Calculations with UPET at the PET-OMAD-S level have now been completed for 7 point defects in crystals that contain nitrogen, and the table gives their distance to the site's neighbours and change in volume per atom.

```
crystal,crystal structure,defect,mean distance to neighbours (Å),change in volume (%)
B4AsN3,P3m1,16.7% C,1.578,12.60
WN,WC type,"C-doped, cell of 36 atoms",2.172,0.07
Ga2InN3,P3m1,"Cd-doped, cell of 36 atoms",2.176,-0.06
Si3Pb3N8,C2,12.5% S,2.252,9.08
Zr2CN,R-3m,25% B,2.329,1.44
YSc2In2N5,R-3m,20% C,2.394,2.38
W4MoN5,Amm2,20% S,2.526,9.72
```

For change in volume per atom, the range runs from −0.06 % for Cd-doped Ga2InN3 up to 12.60 % for B4AsN3 with 16.7% C. As far as this table goes, knowing the distance to the site's neighbours says little about the change in volume per atom.